Summary of energy above the bulk, layer spacing and mean nearest-neighbour distance for sheets that contain selenium

The energy above the bulk, layer spacing and mean nearest-neighbour distance of 15 sheets that contain selenium were calculated with SevenNet at the SevenNet-l3i5+D3(BJ) level and are collected in the table.

```
crystal          form  energy above the bulk (J/m²)  layer spacing (Å)  mean nearest-neighbour distance (Å)
Sb2Te2Se     2 layers                         0.429               9.85                               2.9240
BiSb3Te4Se2  2 layers                         0.459               9.74                               2.9369
Sb6Te6Se2S   2 layers                         0.459               9.61                               2.9138
ScSbTeSe2    3 layers                         0.409               9.60                               2.7909
BiSbSe3      2 layers                         0.410               9.35                               2.8651
Sb2Se3       3 layers                         0.454               9.19                               2.8355
In6Se5S      2 layers                         0.277               8.41                               2.6312
Ga2SeS       2 layers                         0.308               7.86                               2.3730
MoSe2        4 layers                         0.545               6.45                               2.5315
WSe2         2 layers                         0.587               6.33                               2.5399
ZrHf2Se6     2 layers                         0.447               6.16                               2.6739
HfSe2        5 layers                         0.445               6.14                               2.6702
HfSn3Se8     3 layers                         0.356               6.13                               2.7004
PtSnSe2S2    2 layers                         0.479               5.49                               2.4873
AlSe         4 layers                         0.311               5.25                               2.4769
```

Sb2Te2Se has the largest layer spacing in the table (9.85 Å), and AlSe the smallest layer spacing (5.25 Å). On the whole, the mean nearest-neighbour distance is larger where the layer spacing is larger. One exception is Ga2SeS, whose layer spacing of 7.86 Å is larger than the 6.13 Å of HfSn3Se8, whilst its mean nearest-neighbour distance, 2.3730 Å, is smaller than 2.7004 Å. A second case of this kind involves MoSe2 and HfSe2: with a layer spacing of 6.45 Å against 6.14 Å, MoSe2 has the larger layer spacing of the two, but a mean nearest-neighbour distance of 2.5315 Å, which is smaller than the 2.6702 Å found for HfSe2. Averaged over the 6 crystals that contain antimony, the layer spacing is 9.56 Å. For the others it is 6.47 Å.